# Table of substitution energy, change in volume per atom and distance to the site's neighbours for nickel-doped crystals

The table below holds the substitution energy, change in volume per atom and distance to the site's neighbours for 10 nickel-doped crystals. All values are computed with PBEsol in Quantum ESPRESSO 7.5.

| crystal | crystal structure | defect | substitution energy (eV) | change in volume (%) | mean distance to neighbours (Å) |
|---|---|---|---|---|---|
| CoSi2 | fluorite | Ni-doped, cell of 24 atoms | 0.1 | 0.478 | 2.33 |
| Fe5Co3 | Im-3m | Ni-doped, cell of 32 atoms | 0.3 | 0.108 | 2.44 |
| ZnO | zinc blende | Ni-doped, cell of 54 atoms | 2.5 | -0.120 | 1.94 |
| CrF3 | R-3c | Ni-doped, cell of 32 atoms | 3.7 | -0.143 | 1.95 |
| CuPd | CsCl type | Ni-doped, cell of 32 atoms | 0.5 | -0.201 | 2.55 |
| IrRu | R-3m | Ni-doped, cell of 32 atoms | 0.2 | -0.504 | 2.68 |
| AlRu | CsCl type | Ni-doped, cell of 32 atoms | -0.3 | -0.602 | 2.57 |
| Pd | fcc | Ni-doped, cell of 27 atoms | 0.3 | -0.889 | 2.71 |
| PtP2 | Pa-3 | Ni-doped, cell of 24 atoms | 1.2 | -1.626 | 2.30 |
| ZrO2 | P2_1/c | Ni-doped, cell of 24 atoms | 10.1 | -2.289 | 2.08 |

Crystals with a larger distance to the site's neighbours mostly have a lower substitution energy. Ni-doped Pd has a larger distance to the site's neighbours than Ni-doped CoSi2 (2.71 Å against 2.33 Å), yet its substitution energy is higher (0.3 eV against 0.1 eV). The distance to the site's neighbours is largest for Ni-doped Pd, at 2.71 Å, and smallest for Ni-doped ZnO, at 1.94 Å. For the defects, the charge is zero and the reference for exchanged atoms is the pure elements.